The formation energy, Young's modulus and mean nearest-neighbour distance below were calculated for 16 crystals of space group Pm that contain silicon with SevenNet-0, using SevenNet. Mean atomic mass is fixed by the formula and is not a result of the calculations. These calculations say nothing about whether each crystal can be made, and some of them have only been proposed on paper.

```
crystal,formation energy (eV/atom),Young's modulus (GPa),mean nearest-neighbour distance (Å),mean atomic mass (u)
NiPt5Si5Ge,-0.515,48.81,2.43,104
CoPd3Si2Ge2,-0.481,57.29,2.38,72
CoNiPd2Si2Ge2,-0.406,80.04,2.40,66
Ni8SiGe7,-0.330,87.33,2.36,63
NiPt3Si3Ge,-0.601,89.50,2.43,100
CoNi2PdSi2Ge2,-0.415,92.26,2.34,61
Ni3Pd2Ir3Si4,-0.602,97.26,2.33,90
Ni4Si3Ge,-0.453,98.95,2.31,49
ZrTi2NiSi4,-0.672,118.82,2.42,45
NiIr3Si4,-0.682,119.97,2.40,93
Co3PdSi2Ge2,-0.420,124.55,2.34,61
ZrHfRe2Si2,-0.771,141.89,2.59,116
NiPtRu2Si4,-0.629,143.96,2.42,71
Ti3Co2NiSi2Ge,-0.794,148.48,2.42,50
ZrHfTiNbSi4,-0.809,159.30,2.55,65
HfSi5N8,-1.113,170.82,1.76,31
```

In most cases, a crystal with a higher formation energy has a lower Young's modulus. CoNi2PdSi2Ge2 goes against this: its formation energy is higher than that of NiPt5Si5Ge (−0.415 eV/atom against −0.515 eV/atom), yet its Young's modulus is higher (92.26 GPa against 48.81 GPa). Averaged over the 3 crystals that contain hafnium, the Young's modulus is 157.34 GPa. For the others it is 100.56 GPa. The highest Young's modulus belongs to HfSi5N8 at 170.82 GPa, the lowest Young's modulus to NiPt5Si5Ge at 48.81 GPa.